The table below holds the densities of states near the Fermi level of 7 crystals of two elements, obtained from AM05 calculations performed in VASP. Before the calculations, each crystal structure was relaxed with r2SCAN. Mean atomic masses follow from the composition and are not outputs of the calculations.

```
crystal           mean atomic mass (u)  DOS within 0.2 eV of the Fermi level (states/eV per atom)
WB (I4_1/amd)                    97.33                                                       0.30
AlPd4 (I4/m)                     90.53                                                       0.61
WC (P6_3mc)                      97.93                                                       0.44
Lu3N2 (R-3m)                    110.58                                                       0.54
Ag3Sn (Pmmn)                    110.58                                                       0.29
Co3Si (P6_3/mmc)                 51.22                                                       1.14
NiGe (P6/mmm)                    65.66                                                       0.64
```

- Crystals with a higher mean atomic mass tend to have a lower density of states near the Fermi level.
- Lu3N2 departs from this trend: its mean atomic mass of 110.58 u exceeds the 97.33 u of WB, yet its density of states near the Fermi level of 0.54 states/eV per atom is higher than the 0.30 states/eV per atom of WB.
- At the extremes of density of states near the Fermi level lie Co3Si, with 1.14 states/eV per atom, and Ag3Sn, with 0.29 states/eV per atom.